# Computed outward shift of the neighbours and maximum shift of a host atom of point defects in crystals that contain tin

We calculated outward shift of the neighbours and maximum shift of a host atom for 7 point defects in crystals that contain tin. The runs used PBEsol in VASP. Results are in the table.

| crystal | crystal structure | defect | mean outward shift of neighbours (Å) | max. shift of a host atom (Å) |
|---|---|---|---|---|
| HfSnSe2S2 | – | Hf vacancy, sheet, cell of 35 atoms | -0.26 | 0.7 |
| Si4SnC5 | P3m1 | Si vacancy (site 2 of 4), cell of 29 atoms | 0.32 | 0.4 |
| Hf2SiSnO8 | Imm2 | Hf vacancy (site 1 of 2), cell of 23 atoms | 0.15 | 0.2 |
| Au5Sn | R32 | Sn-on-Au antisite (next to 9 Au and 3 Sn), cell of 24 atoms | 0.04 | 0.2 |
| GeSn3O8 | P2/m | Ge-on-Sn antisite (site 1 of 2), cell of 24 atoms | -0.11 | 0.1 |
| GeSn2Te2Se | P3m1 | Sn-on-Se antisite, cell of 24 atoms | -0.02 | 0.1 |
| SiGe2Sn | Pmm2 | Si-on-Ge antisite (next to 2 Ge and 2 Si), cell of 32 atoms | -0.05 | 0.0 |

In this table the outward shift of the neighbours and the maximum shift of a host atom show no clear relation. The Si vacancy in Si4SnC5 has the largest outward shift of the neighbours in the table, at 0.32 Å. The Hf vacancy in HfSnSe2S2 has the smallest, at -0.26 Å.